**Computed maximum atomic spin moment and maximum gap near the Fermi level of selected point defects in crystals that contain aluminium**

This table reports calculated maximum atomic spin moment and maximum gap near the Fermi level for 12 point defects in crystals that contain aluminium. The calculations used HSE06@PBE in GPAW 26.7.0. Before these calculations, all structures were relaxed with PBEsol.

| crystal | crystal structure | defect | max. spin moment of an atom (μB) | max. gap near the Fermi level (eV) |
|---|---|---|---|---|
| AlF3 | Cmcm | F vacancy (site 1 of 4), cell of 23 atoms | 0.097 | 6.20 |
| Y2AlGaO6 | R3 | Hf-doped, cell of 40 atoms | 0.280 | 5.03 |
| YAlO3 | Imma | Zr-doped, cell of 40 atoms | 0.550 | 4.91 |
| LiAlO2 | P4_12_12 | Al vacancy, cell of 31 atoms | 0.373 | 4.08 |
| AlN | wurtzite | N vacancy, cell of 47 atoms | 0.109 | 3.18 |
| GaAlN2 | P-4m2 | Ga vacancy, cell of 31 atoms | 0.224 | 2.11 |
| AlGa2N3 | I-4m2 | Ga vacancy, cell of 29 atoms | 0.233 | 1.91 |
| AlGa5N6 | P31m | Ga vacancy (site 1 of 2), cell of 35 atoms | 0.240 | 1.70 |
| AlGaInP3 | C2 | In vacancy (site 2 of 2), cell of 35 atoms | 0.128 | 1.63 |
| AlGaIn2N4 | Pc | In vacancy (site 2 of 2), cell of 31 atoms | 0.182 | 1.41 |
| Al2SeS | – | As-doped, sheet, cell of 32 atoms | 0.194 | 1.35 |
| AlGaInN3 | Imm2 | In vacancy, cell of 29 atoms | 0.234 | 0.66 |

The F vacancy in AlF3 has the largest maximum gap near the Fermi level in the table (6.20 eV), and the In vacancy in AlGaInN3 the smallest maximum gap near the Fermi level (0.66 eV). Within the present data, the maximum gap near the Fermi level gives no clear indication of the maximum atomic spin moment.